# Lattice parameter a, density and formation energy of crystals of space group P3m1 that contain tellurium

The lattice parameter a, density and formation energy of 6 crystals of space group P3m1 that contain tellurium were calculated with LDA, using SIESTA, and are given in the table.

| crystal | a (Å) | density (g/cm³) | formation energy (eV/atom) |
|---|---|---|---|
| WMo2SnTe8 | 3.52 | 8.25 | −0.08 |
| Sb8TeSe3 | 4.15 | 6.61 | −0.10 |
| Hg4Te2SeS | 4.42 | 7.93 | −0.13 |
| Zn4Te2SeS | 4.08 | 5.38 | −0.40 |
| Cd4Te2SeS | 4.37 | 5.72 | −0.42 |
| MgZnTe2 | 4.39 | 4.73 | −0.52 |

WMo2SnTe8 has the highest density at 8.25 g/cm³. MgZnTe2 has the lowest density at 4.73 g/cm³. Density tends to be higher where formation energy is higher. Compare Sb8TeSe3 and Hg4Te2SeS. Sb8TeSe3 has a higher formation energy (−0.10 eV/atom vs −0.13 eV/atom), but its density is lower: 6.61 g/cm³ vs 7.93 g/cm³. In the series Zn4Te2SeS 5.38 g/cm³, Cd4Te2SeS 5.72 g/cm³, Hg4Te2SeS 7.93 g/cm³, one element moves down its group and density increases at every step.